### Debye temperature, volume per atom and bulk modulus in crystals of space group C2/m that contain oxygen

This table covers 9 crystals of space group C2/m that contain oxygen. Its columns hold the Debye temperature, volume per atom and bulk modulus, which we obtain from SevenNet-l3i5 calculations in SevenNet.

```
crystal       elastic Debye temperature (K)  volume per atom (Å³)  bulk modulus (GPa)
YAl3O6                               639.91                11.727                 136
Ca2HfRuO6                            458.93                12.459                 169
LuScTi2O7                            429.44                13.890                 131
Ag2Sb8O21                            401.59                12.040                 168
La4B2O5                              365.77                14.529                 108
Ba2SrCdFe2O6                         363.06                16.200                  78
ScIn2Cu3O6                           353.24                13.809                 122
Li3La2YO6                            322.03                17.226                  87
NaAu7O4                              104.71                17.990                  64
```

Where the volume per atom is larger, the bulk modulus tends to be lower. The tendency fails for Ca2HfRuO6 against YAl3O6: the volume per atom of Ca2HfRuO6 is larger (12.459 Å³ versus 11.727 Å³), and still its bulk modulus is higher (169 GPa versus 136 GPa).